In a series of GPAW calculations with HSE06@PBE, the gap between filled and empty levels and maximum atomic spin moment were determined for 18 nitrogen-doped crystals, and the table summarizes the outcome. As a preliminary step, the crystal structures had been relaxed with PBEsol, and these structures were then used unchanged.

| crystal | crystal structure | defect | gap between filled and empty levels (eV) | max. spin moment of an atom (μB) |
|---|---|---|---|---|
| Y2TaNbO8 | P1 | N-doped, cell of 24 atoms | 1.81 | 0.2 |
| ZrHf3O8 | Pmm2 | N-doped, cell of 24 atoms | 1.59 | 0.2 |
| LiAlO2 | R-3m | N-doped, −0.75% biaxial strain in the (0001) plane, cell of 28 atoms | 2.24 | 0.2 |
| LiInO2 | R-3m | N-doped, cell of 28 atoms | 1.79 | 0.2 |
| LaTaO4 | Cmc2_1 | N-doped, cell of 24 atoms | 2.01 | 0.2 |
| Mg3GaInO6 | R3m | N-doped, cell of 33 atoms | 1.98 | 0.3 |
| MgTa2O6 | Pmn2_1 | N-doped, cell of 36 atoms | 2.05 | 0.3 |
| ZrO2 | I4_1/amd | N-doped, cell of 30 atoms | 2.40 | 0.3 |
| Nb2O5 | C2/c | N-doped, cell of 28 atoms | 2.48 | 0.3 |
| Zr2HfGeO8 | I-4 | N-doped, cell of 24 atoms | 2.77 | 0.3 |
| Al2O3 | R-3c | N-doped, cell of 40 atoms | 2.87 | 0.3 |
| Zr3GeO8 | Cmmm | N-doped, cell of 24 atoms | 2.51 | 0.3 |
| LaB2ClO4 | P-1 | N-doped, cell of 32 atoms | 2.41 | 0.3 |
| Li3AsO4 | Pmn2_1 | N-doped, cell of 32 atoms | 2.58 | 0.3 |
| GeO2 | P4_2/mnm | N-doped, cell of 24 atoms | 2.75 | 0.3 |
| ZnHgSeSO8 | Pm | N-doped, cell of 24 atoms | 2.01 | 0.3 |
| SnO2 | P4_2/mnm | N-doped, −0.8% biaxial strain in the (001) plane, cell of 24 atoms | 2.81 | 0.3 |
| Au2O3 | Fdd2 | N-doped, cell of 30 atoms | 2.47 | 0.3 |

Crystals with a larger maximum atomic spin moment tend to have a larger gap between filled and empty levels as well, although the trend is not strict. Not all crystals follow the trend, as N-doped Mg3GaInO6 and N-doped LiAlO2 show. The maximum atomic spin moment is larger for N-doped Mg3GaInO6 (0.3 μB versus 0.2 μB), but the gap between filled and empty levels of N-doped Mg3GaInO6, 1.98 eV, is smaller than that of N-doped LiAlO2, 2.24 eV.

The mean gap between filled and empty levels amounts to 2.68 eV among the 3 crystals that contain germanium and to 2.23 eV among the remaining ones. The gap between filled and empty levels spans a range from 1.59 eV for N-doped ZrHf3O8 up to 2.87 eV for N-doped Al2O3.